### Results for crystals of space group R-3m: densities of states near the Fermi level

The following table holds densities of states near the Fermi level of 9 crystals of space group R-3m, as computed with r2SCAN in VASP 6.6.1. We take structures that were relaxed beforehand with PBE, not with the method of these calculations. The mean atomic mass is not a calculated result. It follows directly from the formula.

| crystal | DOS within 0.2 eV of the Fermi level (states/eV per atom) | mean atomic mass (u) |
|---|---|---|
| InTl | 0.46 | 159.60 |
| Al2Cu3Pt3 | 0.30 | 103.73 |
| Hf5Al2C3 | 0.25 | 98.24 |
| CoRh | 1.04 | 80.92 |
| ZrTaC2 | 0.23 | 74.05 |
| CoAuSi4 | 0.33 | 61.37 |
| HfNiSi4 | 0.31 | 58.25 |
| ZrNb4C2N3 | 0.40 | 52.89 |
| ZrNiSi4 | 0.26 | 43.71 |

For the density of states near the Fermi level, CoRh leads the table with 1.04 states/eV per atom, and ZrTaC2 comes last with 0.23 states/eV per atom. The mean atomic mass and the density of states near the Fermi level vary here without any clear connection.